### Crystals that contain lanthanum: densities of states near the Fermi level

Calculations with r2SCAN in VASP 6.6.1 supplied the densities of states near the Fermi level for the 9 crystals that contain lanthanum listed here. Relaxation of the crystal structures preceded these calculations and was carried out with PBE. The mean atomic mass is included for reference. It depends only on the formula and not on any calculation.

```
crystal,structure,DOS within 0.2 eV of the Fermi level (states/eV per atom),mean atomic mass (u)
La2GaCd,Amm2,0.89,114.99
La2AlCu,P4/mmm,0.78,92.09
LaAgAu,P-6m2,0.76,147.92
La2Pd3IrPb4,P4mm,0.63,161.81
LaCoSeO2,Pmm2,0.45,61.76
LaYTi2O6,P4/mmm,0.42,41.95
LaScCrGa6,F-43m,0.39,72.69
LaNi2B2C,I4/mmm,0.36,48.32
La2MnAlO6,R-3,0.30,45.57
```

The density of states near the Fermi level ranges from 0.30 states/eV per atom for La2MnAlO6 to 0.89 states/eV per atom for La2GaCd. Crystals with a higher mean atomic mass tend, on the whole, to have a higher density of states near the Fermi level as well. The tendency does not hold everywhere. For La2Pd3IrPb4, the mean atomic mass is 161.81 u, above the 114.99 u of La2GaCd, but the density of states near the Fermi level of La2Pd3IrPb4, 0.63 states/eV per atom, is lower than that of La2GaCd, 0.89 states/eV per atom. LaNi2B2C and LaYTi2O6 form another exception: LaNi2B2C has the higher mean atomic mass (48.32 u against 41.95 u), yet its density of states near the Fermi level of 0.36 states/eV per atom is lower than the 0.42 states/eV per atom of LaYTi2O6. For the 3 members of the table that contain oxygen, the mean density of states near the Fermi level comes to 0.39 states/eV per atom. The other crystals reach a mean of 0.64 states/eV per atom.

It should be kept in mind that such calculations say nothing about whether every one of these crystals can be synthesised. Some are known only as theoretical structures.